Calculated band gaps for crystals that contain fluorine

8 crystals that contain fluorine were calculated with MS2 in VASP. The table gives their band gaps. The calculations used structures previously relaxed with PBE. Unlike the other columns, mean atomic mass follows directly from the formula.

```
crystal          mean atomic mass (u)  band gap (eV)
HfAlN2F (P-6m2)                    50            2.1
AgAuF4 (I4/mcm)                    63            1.3
HfGaN2F (P-6m2)                    59            1.6
HfInN2F (P-6m2)                    68            0.6
Ag2IF (R-3m)                       90            0.0
Ag2BrF (R-3m)                      79            0.0
GeF2 (Pnma)                        37            3.9
BaF2 (Pnma)                        58            7.3
```

Where the band gap is larger, the mean atomic mass is usually lower. Counterexample: BaF2, band gap 7.3 eV, mean atomic mass 58 u, against HfAlN2F, band gap 2.1 eV, mean atomic mass 50 u. The band gap is larger for BaF2, the mean atomic mass higher.

The 3 crystals that contain silver have a mean band gap of 0.4 eV, the others one of 3.1 eV. Band gap down the group, one element varied: HfAlN2F 2.1 eV, HfGaN2F 1.6 eV, HfInN2F 0.6 eV. Each step is a decrease.